### Calculated maximum gap near the Fermi level, outward shift of the neighbours and maximum shift of a host atom of nitrogen vacancies

All values in the table are calculated. They cover the maximum gap near the Fermi level, outward shift of the neighbours and maximum shift of a host atom of 12 nitrogen vacancies and come from PBEsol runs in VASP.

| crystal | crystal structure | defect | max. gap near the Fermi level (eV) | mean outward shift of neighbours (Å) | max. shift of a host atom (Å) |
|---|---|---|---|---|---|
| Si3Ge2SnN8 | Pm | N vacancy (site 8 of 8), cell of 27 atoms | 0.9 | -0.1 | 0.400 |
| Al3GaIn2N6 | Cm | N vacancy (site 1 of 6), cell of 35 atoms | 2.2 | 0.0 | 0.251 |
| Si3Ge3N8 | Pm | N vacancy (site 7 of 8), cell of 27 atoms | 0.9 | -0.1 | 0.192 |
| AlGa3In4N8 | P3m1 | N vacancy (site 4 of 8), cell of 47 atoms | 0.3 | -0.1 | 0.190 |
| YScIn2N4 | Pmm2 | N vacancy (site 3 of 4), cell of 31 atoms | 1.1 | 0.0 | 0.168 |
| YSc4In2N7 | Cm | N vacancy (next to 2 In and 4 Sc), cell of 27 atoms | 0.4 | 0.1 | 0.120 |
| Ca2HN | P-3m1 | N vacancy, cell of 35 atoms | 0.8 | 0.1 | 0.116 |
| ScInN2 | R-3m | N vacancy, −2% biaxial strain in the (0001) plane, cell of 27 atoms | 1.4 | 0.0 | 0.106 |
| YSc4N5 | C2/m | N vacancy (next to 5 Sc and 1 Y), cell of 29 atoms | 0.3 | 0.1 | 0.103 |
| GaAlN2 | P3m1 | N vacancy (next to 1 Al and 3 Ga), cell of 35 atoms | 2.4 | -0.1 | 0.102 |
| Al2GaN3 | P-3m1 | N vacancy (next to 3 Al and 3 Ga), cell of 23 atoms | 1.3 | 0.0 | 0.086 |
| Si2Ge3SnN8 | Pm | N vacancy (site 7 of 8), cell of 27 atoms | 0.8 | -0.1 | 0.071 |

The maximum gap near the Fermi level and the outward shift of the neighbours do not appear to be related here in any clear way. Averaged over the 4 crystals that contain gallium, the maximum gap near the Fermi level is 1.6 eV. For the others it is 0.8 eV.